## Surface energy, net spin moment per atom, work function and mean nearest-neighbour distance for films with (110) faces

The table lists the surface energy, net spin moment per atom, work function and mean nearest-neighbour distance of 10 films with (110) faces. All values were calculated with PBEsol in VASP.

| crystal | crystal structure | film | surface energy (J/m²) | net moment per atom (μB) | work function (eV) | mean nearest-neighbour distance (Å) |
|---|---|---|---|---|---|---|
| MnFe2Co(110) | P4mm | 5.9 Å | 2.9 | 2.15 | 4.88 | 2.366 |
| Fe2NiPt(110) | Pmmm | 6.4 Å | 2.2 | 1.69 | 5.12 | 2.480 |
| TiNi2W(110) | P4/mmm | 3.7 Å | 2.4 | 0.00 | 4.15 | 2.400 |
| MnZn(110) | CsCl type | 6.2 Å | 1.9 | 1.67 | 4.75 | 2.547 |
| Fe(110) | bcc | 11.8 Å | 2.9 | 2.25 | 4.94 | 2.403 |
| FeNi(110) | P4/mmm | 6.9 Å | 2.7 | 1.66 | 4.63 | 2.401 |
| Fe2CoNi(110) | Pmmm | 6.1 Å | 2.5 | 1.90 | 5.00 | 2.446 |
| GdN(110) | rock salt | 5.2 Å | 2.4 | 3.50 | 2.57 | 2.373 |
| Fe2PdPt(110) | Pmmm | 8.7 Å | 2.1 | 1.66 | 5.03 | 2.595 |
| Co(110) | fcc | 6.1 Å | 2.9 | 1.71 | 4.61 | 2.353 |

Among the 3 crystals that contain cobalt, the mean surface energy is 2.8 J/m². Among the others it is 2.4 J/m². A higher surface energy usually goes with a smaller mean nearest-neighbour distance in this table. Not all pairs follow the trend. Fe(110) has a higher surface energy than GdN(110) (2.9 J/m² vs. 2.4 J/m²). Its mean nearest-neighbour distance is larger, though: 2.403 Å vs. 2.373 Å.